Table of mean nearest-neighbour distance, band gap and formation energy for crystals that contain zinc

For each of 8 crystals that contain zinc, the table records the mean nearest-neighbour distance, band gap and formation energy as calculated with optB88-vdW in SIESTA.

```
crystal    structure  mean nearest-neighbour distance (Å)  band gap (eV)  formation energy (eV/atom)
TiZn2GeO6         R3                               1.9174           2.52                      -2.218
ZnBeO2          P3m1                               1.7331           2.31                      -2.178
ZnGe2SnO5       P3m1                               2.0697           0.00                      -1.297
ZnBeS2          P3m1                               2.1823           3.22                      -1.000
ZnBeSe2         P3m1                               2.3123           2.25                      -0.685
Zn2InPN4         I-4                               1.8460           1.44                      -0.571
ZnPb2Se3      I4/mmm                               2.7015           0.00                      -0.539
Na2Zn         I4/mcm                               2.9497           0.00                       0.005
```

The mean nearest-neighbour distance ranges from 1.7331 Å for ZnBeO2 to 2.9497 Å for Na2Zn. Crystals with a larger mean nearest-neighbour distance tend to have a higher formation energy as well, although the relation is not strict. The tendency does not hold for ZnGe2SnO5 and Zn2InPN4. With a mean nearest-neighbour distance of 2.0697 Å, ZnGe2SnO5 exceeds Zn2InPN4 (1.8460 Å), while its formation energy of -1.297 eV/atom is lower than the -0.571 eV/atom of Zn2InPN4.